The table lists the substitution energy and distance to the site's neighbours of 11 sulfur-doped crystals that contain nitrogen, calculated with PET-OMat-S+D3(BJ) in UPET.

```
crystal	crystal structure	defect	substitution energy (eV)	mean distance to neighbours (Å)
Ba3SrH6Se12N2	P-6	S-doped, cell of 24 atoms	-0.411	1.651
Si2N2O	Cmc2_1	S-doped, cell of 40 atoms	3.469	2.154
Si3Ge3N8	Cc	S-doped, cell of 28 atoms	3.009	2.179
Mg3VN3	Cmcm	S-doped, cell of 28 atoms	1.001	2.172
Al2GaIn3N6	Cm	S-doped, cell of 48 atoms	0.779	2.364
SiGe3N4O2	P1	S-doped, cell of 30 atoms	1.915	2.240
Mg3N2	P6_3/mmc	S-doped, cell of 70 atoms	0.605	2.318
AgNO2	Imm2	S-doped, cell of 32 atoms	-1.348	1.518
BeSiN2	Pna2_1	S-doped, cell of 64 atoms	2.704	2.047
SiGe5N8	Pm	S-doped, cell of 28 atoms	1.875	2.231
Ti2BrN2Cl	Pmm2	S-doped, cell of 24 atoms	1.789	2.343
```

The substitution energy ranged from -1.348 eV for S-doped AgNO2 to 3.469 eV for S-doped Si2N2O. Within this set of crystals, the distance to the site's neighbours showed no clear dependence on the substitution energy. The defects were treated as neutral, and their energies refer to atoms exchanged with the pure elements.